A table of band gap, electron affinity and ionisation energy for films with (100) faces

Using rev-vdW-DF2 as implemented in VASP, we computed the band gap, electron affinity and ionisation energy of 8 films with (100) faces, and the table shows them side by side. All geometries had first been relaxed with PBE, a different method from the one used here.

| crystal | crystal structure | film | band gap (eV) | electron affinity (eV) | ionisation energy (eV) |
|---|---|---|---|---|---|
| TiSnO4(100) | Cmmm | 10.0 Å | 0.93 | 6.8 | 7.70 |
| SnSiO4(100) | Pmn2_1 | 9.0 Å | 0.28 | 6.3 | 6.58 |
| TiO2(100) | C2/m | 11.8 Å | 2.76 | 5.0 | 7.75 |
| NbCuO3(100) | C2/m | 10.2 Å | 1.39 | 4.4 | 5.77 |
| In2SbAs(100) | Pmn2_1 | 4.5 Å | 1.14 | 4.0 | 5.10 |
| HfO2(100) | Pca2_1 | 7.9 Å | 3.99 | 3.3 | 7.31 |
| ZrHfO4(100) | Pmmn | 7.2 Å | 3.54 | 2.7 | 6.22 |
| BaBrCl(100) | P4/nmm | 9.9 Å | 4.46 | 2.4 | 6.90 |

No other crystal in the table reaches the band gap of BaBrCl(100), 4.46 eV, and none falls below that of SnSiO4(100), 0.28 eV. Crystals with a larger electron affinity tend to have a smaller band gap. One pair that goes against it is TiO2(100) and In2SbAs(100). Although TiO2(100) has the larger electron affinity, 5.0 eV compared with 4.0 eV, its band gap of 2.76 eV is larger than the 1.14 eV of In2SbAs(100).